# Computed maximum shift of a host atom, outward shift of the neighbours, defect formation energy and maximum gap near the Fermi level for a set of point defects in crystals that contain gallium

The table below collects the maximum shift of a host atom, outward shift of the neighbours, defect formation energy and maximum gap near the Fermi level of 11 point defects in crystals that contain gallium, all of which were calculated with PBEsol in VASP 6.6.1.

| crystal | crystal structure | defect | max. shift of a host atom (Å) | mean outward shift of neighbours (Å) | defect formation energy (eV) | max. gap near the Fermi level (eV) |
|---|---|---|---|---|---|---|
| Al2GaIn3N6 | P3m1 | In-on-Al antisite (site 2 of 2), cell of 36 atoms | 0.22 | 0.2 | 2.44 | 0.251 |
| AlGaIn2AsP3 | Amm2 | P-on-As antisite, cell of 32 atoms | 0.06 | −0.1 | −0.21 | 0.764 |
| GaInCu2O4 | P-3m1 | Cu vacancy, cell of 31 atoms | 0.11 | 0.1 | 1.18 | 0.895 |
| AlGaIn2P4 | R3m | Al-on-In antisite (site 2 of 2), cell of 32 atoms | 0.15 | −0.1 | −0.82 | 0.907 |
| AlGa2As2P | I-4m2 | Al vacancy, cell of 29 atoms | 0.34 | −0.3 | 3.67 | 1.023 |
| AlGaIn2O6 | P-6m2 | Al-on-In antisite, cell of 30 atoms | 0.19 | −0.2 | −3.01 | 1.714 |
| Ga3InO6 | Cm | O vacancy (site 4 of 6), cell of 29 atoms | 0.25 | −0.1 | 4.41 | 1.752 |
| ScGa2InO6 | P-3m1 | Sc-on-Ga antisite, cell of 30 atoms | 0.09 | 0.1 | −3.73 | 2.446 |
| AlGa3O6 | R3 | O vacancy (site 2 of 2), cell of 39 atoms | 0.32 | −0.1 | 4.97 | 2.666 |
| Al2Ga2SiO8 | C2/m | O vacancy (next to 1 Ga and 2 Si), cell of 25 atoms | 0.42 | −0.1 | 4.86 | 2.670 |
| Al2Ga2GeO8 | Cm | O vacancy (site 4 of 8), cell of 25 atoms | 0.43 | −0.1 | 5.33 | 2.810 |

The highest defect formation energy in the table is found for the O vacancy in Al2Ga2GeO8, namely 5.33 eV, and the lowest for the Sc-on-Ga antisite in ScGa2InO6, namely −3.73 eV. Looking across the table, the maximum shift of a host atom is mostly larger where the defect formation energy is higher, even if this does not hold for every pair of crystals.

The comparison between the P-on-As antisite in AlGaIn2AsP3 and the Al-on-In antisite in AlGaIn2O6 does not fit this picture. The defect formation energy of the P-on-As antisite in AlGaIn2AsP3 is −0.21 eV, higher than the −3.01 eV of the Al-on-In antisite in AlGaIn2O6, but the maximum shift of a host atom of the P-on-As antisite in AlGaIn2AsP3 is smaller, at 0.06 Å compared with 0.19 Å. Taken as a group, the 7 crystals that contain indium show a mean defect formation energy of 0.04 eV, compared with 4.71 eV for the others. Here the defects carry no charge, and their energies are defined with respect to atoms exchanged with the pure elements.